### Maximum atomic spin moment and Fermi velocity of crystals of three elements

For 6 crystals of three elements, the maximum atomic spin moment and Fermi velocity below were calculated with PBE in GPAW. All calculations use structures relaxed earlier with rev-vdW-DF2.

| crystal | structure | max. spin moment of an atom (μB) | mean Fermi velocity (×10⁵ m/s) |
|---|---|---|---|
| Co2SeS | P4mm | 0.041 | 2.2 |
| Cr2TeSe | P4mm | 0.282 | 2.2 |
| FeNiSe2 | P-4m2 | 1.477 | 2.5 |
| Fe2PCl | P4mm | 2.067 | 2.6 |
| CrPI | R3m | 2.185 | 2.4 |
| ZnFeSe2 | P-4m2 | 3.121 | 1.5 |

Maximum atomic spin moment and Fermi velocity show no clear relation in this table. The Fermi velocity is highest for Fe2PCl (2.6 ×10⁵ m/s) and lowest for ZnFeSe2 (1.5 ×10⁵ m/s).